**Calculated density of states near the Fermi level and Fermi velocity of crystals with the half-Heusler structure**

Listed below are 10 crystals with the half-Heusler structure with their density of states near the Fermi level and Fermi velocity, calculated in VASP at the r2SCAN level. The crystal structures were relaxed beforehand with PBEsol.

\begin{tabular}{lrr}
\hline
crystal & DOS within 0.2 eV of the Fermi level (states/eV per atom) & mean Fermi velocity (×10⁵ m/s) \\
\hline
NiCuSi & 0.46 & 8.54 \\
MnNiSb & 0.26 & 8.24 \\
MgNiBi & 0.47 & 7.05 \\
MgNiSb & 0.46 & 6.98 \\
LuHgSn & 0.58 & 6.22 \\
MgNiAs & 0.51 & 5.88 \\
LiMgSb & 0.16 & 5.38 \\
PtIrSi & 0.56 & 4.05 \\
CoPtSi & 1.05 & 2.87 \\
NbPtSi & 1.30 & 2.35 \\
\hline
\end{tabular}

The Fermi velocity and the density of states near the Fermi level tend to move in opposite directions: where the Fermi velocity is higher, the density of states near the Fermi level is mostly lower. The tendency does not hold for MgNiBi compared with LiMgSb. Although the Fermi velocity of MgNiBi is higher, at 7.05 ×10⁵ m/s against 5.38 ×10⁵ m/s, its density of states near the Fermi level of 0.47 states/eV per atom is higher than the 0.16 states/eV per atom of LiMgSb.